**Results for elemental crystals: density and volume per atom**

The values of density and volume per atom shown here for 16 elemental crystals were obtained from calculations with revPBE, run in the unnamed code.

```
crystal        density (g/cm³)  volume per atom (Å³)
Ti (fcc)                  4.46                 17.81
Be (diamond)              0.99                 15.04
As (P6_3/mmc)             6.36                 19.58
Cu (diamond)              5.31                 19.88
Zr (P6_3/mmc)             6.35                 23.85
Ir (bcc)                 21.00                 15.20
Pb (diamond)              7.56                 45.49
Pt (Pm-3m)               17.65                 18.35
C (P6_3/mmc)              3.46                  5.77
W (P6_3/mmc)             18.33                 16.65
Au (Pm-3m)               15.39                 21.25
Pd (Pm-3n)               10.96                 16.12
Sn (I4_1/amd)             6.79                 29.04
W (Pm-3n)                18.49                 16.51
Os (hcp)                 21.95                 14.39
Sn (Immm)                 6.88                 28.65
```

In volume per atom, the table spans from C, at 5.77 Å³, up to Pb, at 45.49 Å³. Sorting the crystals by volume per atom does not bring any clear order into their densities. Mean atomic mass divided by volume per atom gives the density. For mass in u and volume in Å³, the conversion factor to g/cm³ is 1.6605.